A survey of crystals that contain nitrogen by calculated minimum direct gap and volume per atom

The table below collects the calculated minimum direct gap and volume per atom of 8 crystals that contain nitrogen, obtained with HSE06 in the unnamed plane-wave code.

| crystal | structure | minimum direct gap (eV) | volume per atom (Å³) |
|---|---|---|---|
| Li3N | ReO3 type | 2.6 | 14.2 |
| SrN6 | Fddd | 5.0 | 15.2 |
| Sc6AsN5 | P31m | 2.7 | 15.8 |
| ZnAlNO | Pca2_1 | 3.6 | 11.0 |
| YN | rock salt | 1.5 | 14.5 |
| La2TaN3O | Immm | 1.3 | 14.7 |
| MgZn2N2 | P-3m1 | 1.5 | 10.9 |
| Al2In2P3N | Pmm2 | 0.9 | 19.9 |

Of the crystals listed, Al2In2P3N has the largest volume per atom, 19.9 Å³, and MgZn2N2 the smallest, 10.9 Å³. In this table the minimum direct gap and the volume per atom show no clear relation.